Calculations with PBE in VASP gave the density and formation energy of 7 crystals of space group Cm, which are collected in the table below.

| crystal | density (g/cm³) | formation energy (eV/atom) |
|---|---|---|
| Si5C7 | 3.2 | 0.390 |
| In5As4N | 5.6 | -0.094 |
| Al2GaIn9As12 | 5.1 | -0.268 |
| Al3Ga5As8 | 4.5 | -0.398 |
| Al5AsP2N2 | 3.0 | -0.694 |
| Cs4P3Br3 | 2.7 | -1.010 |
| HfTi5CN5 | 6.9 | -1.610 |

The values did not reveal any clear connection between the formation energy and the density. Of the crystals in the table, Si5C7 had the highest formation energy, at 0.390 eV/atom, and HfTi5CN5 the lowest, at -1.610 eV/atom. PBE usually gives volumes slightly larger than measured, and hence densities slightly too low.